Crystals of space group P-62m compared by maximum atomic spin moments

We calculate the maximum atomic spin moments of 15 crystals of space group P-62m. We use r2SCAN and run the calculations in VASP 6.6.1. The table below shows the results. PBE provides the relaxed structures. The calculations here start from them. The mean atomic mass is not a calculated result. It follows from the formula alone.

```
crystal,max. spin moment of an atom (μB),mean atomic mass (u)
Fe2P,2.50,47.6
MnNiP,3.27,48.2
TiFeAs,1.91,59.5
TiCoGe,0.80,59.8
MnFeAs,3.49,61.9
Fe2As,2.81,62.2
MnAgP,4.32,64.6
MnRuAs,3.93,77.0
Co9Rh2Ir,1.97,77.4
Co9RhIr2,1.97,84.8
Hf3Co3Si2Ge,0.62,93.5
FePtAs,3.04,108.6
Fe3Pt3SbAs2,3.01,113.8
FePtSb,2.96,124.2
GdInAu,6.84,156.3
```

The maximum atomic spin moment ranges from 0.62 μB for Hf3Co3Si2Ge to 6.84 μB for GdInAu. We find no clear link between the maximum atomic spin moment and the mean atomic mass in these crystals. The mean maximum atomic spin moment is 1.34 μB for the 4 crystals that contain cobalt and 3.46 μB for all others.